**Calculated Poisson's ratio and longitudinal speed of sound: crystals of space group P4/mmm**

Calculated Poisson's ratio and longitudinal speed of sound are given here for 8 crystals of space group P4/mmm. The method is PBE, and the program is Quantum ESPRESSO 7.5.

| crystal | Poisson's ratio | longitudinal speed of sound (km/s) |
|---|---|---|
| YSc2AlN4 | 0.1994 | 8.8 |
| Mg3ZnO4 | 0.2303 | 8.2 |
| YSc2GaN4 | 0.2227 | 8.0 |
| YSc2InN4 | 0.2297 | 7.6 |
| ScInN2 | 0.2403 | 7.2 |
| Ba2ZrPbO6 | 0.2530 | 5.7 |
| Y2BiSb | 0.2528 | 3.9 |
| SnPbTe2 | 0.2369 | 3.2 |

Of the crystals in the table, YSc2AlN4 has the highest longitudinal speed of sound, at 8.8 km/s. The lowest longitudinal speed of sound belongs to SnPbTe2, at 3.2 km/s. The Poisson's ratio and the longitudinal speed of sound tend to move in opposite directions in this table. Compare Ba2ZrPbO6 with SnPbTe2. The Poisson's ratio of Ba2ZrPbO6 is higher: 0.2530 against 0.2369. The longitudinal speed of sound of Ba2ZrPbO6 is higher: 5.7 km/s against 3.2 km/s. The series YSc2AlN4 8.8 km/s, YSc2GaN4 8.0 km/s, YSc2InN4 7.6 km/s differs in one element only, taken from one group. Each step down lowers the longitudinal speed of sound.